Table of mean nearest-neighbour distance and band gap for crystals of space group R-3m that contain tellurium

For 8 crystals of space group R-3m that contain tellurium, the table gives the mean nearest-neighbour distance and band gap as calculated with r2SCAN in the unnamed plane-wave code.

```json
[
  {"crystal": "Sc2TeSe", "mean nearest-neighbour distance (Å)": 2.7692, "band gap (eV)": 0.000},
  {"crystal": "SnSb2Te2S2", "mean nearest-neighbour distance (Å)": 2.9110, "band gap (eV)": 0.000},
  {"crystal": "Mn4GeTe5", "mean nearest-neighbour distance (Å)": 2.9368, "band gap (eV)": 0.000},
  {"crystal": "GeSnTe2", "mean nearest-neighbour distance (Å)": 3.0522, "band gap (eV)": 0.234},
  {"crystal": "LiBiTe2", "mean nearest-neighbour distance (Å)": 3.0842, "band gap (eV)": 1.446},
  {"crystal": "NaBiTe2", "mean nearest-neighbour distance (Å)": 3.1829, "band gap (eV)": 1.407},
  {"crystal": "SnPb6Te7", "mean nearest-neighbour distance (Å)": 3.2504, "band gap (eV)": 0.902},
  {"crystal": "KBiTe2", "mean nearest-neighbour distance (Å)": 3.2624, "band gap (eV)": 1.411}
]
```

The band gap follows no single direction in the series LiBiTe2 1.446 eV, NaBiTe2 1.407 eV, KBiTe2 1.411 eV, where one element moves down its group. On the whole, the mean nearest-neighbour distance rises with the band gap, though not in every case. A counterexample is LiBiTe2, whose band gap of 1.446 eV is larger than the 0.902 eV of SnPb6Te7, while its mean nearest-neighbour distance, 3.0842 Å, is smaller than the 3.2504 Å found for SnPb6Te7. The 3 crystals that contain bismuth have a mean band gap of 1.421 eV, the others one of 0.227 eV.